### Crystals that contain cobalt: maximum atomic spin moment and minimum optical phonon frequency

The following table gives the maximum atomic spin moment and minimum optical phonon frequency for 12 crystals that contain cobalt. The values are results of PBEsol calculations run in Quantum ESPRESSO 7.5.

| crystal | structure | max. spin moment of an atom (μB) | min. optical phonon at Γ (cm⁻¹) |
|---|---|---|---|
| MnCoS | half-Heusler | 3.1 | 221 |
| FeCo3 | Cu3Au type | 2.6 | 204 |
| Mn2CoNi | P4/mmm | 3.1 | 199 |
| MnCoSe | half-Heusler | 3.2 | 191 |
| MnCoTe | half-Heusler | 3.4 | 186 |
| CoCu2 | fluorite | 1.5 | 178 |
| Co2NiGe | Heusler | 1.1 | 170 |
| Co3PbN | Pm-3m | 0.9 | 128 |
| Co3Au | Cu3Au type | 1.8 | 92 |
| Al2CoAg | P4/mmm | 0.5 | 91 |
| CoRh | NiAs type | 1.9 | 88 |
| TaCo2 | cubic Laves | 0.4 | -60 |

- The minimum optical phonon frequency ranges from -60 cm⁻¹ for TaCo2 to 221 cm⁻¹ for MnCoS.
- Ordering the crystals by minimum optical phonon frequency shows that the maximum atomic spin moment mostly follows. Those with a higher minimum optical phonon frequency usually have a larger maximum atomic spin moment.
- The trend does not hold for all pairs. The minimum optical phonon frequency of FeCo3 is higher than that of MnCoTe (204 cm⁻¹ against 186 cm⁻¹), but its maximum atomic spin moment is smaller (2.6 μB against 3.4 μB).
- The series MnCoS 221 cm⁻¹, MnCoSe 191 cm⁻¹, MnCoTe 186 cm⁻¹ replaces one element by successive members further down the same group. The minimum optical phonon frequency decreases with every step.

Negative entries in the phonon frequency table represent imaginary frequencies. Their presence shows that the structure, as given, is not stable.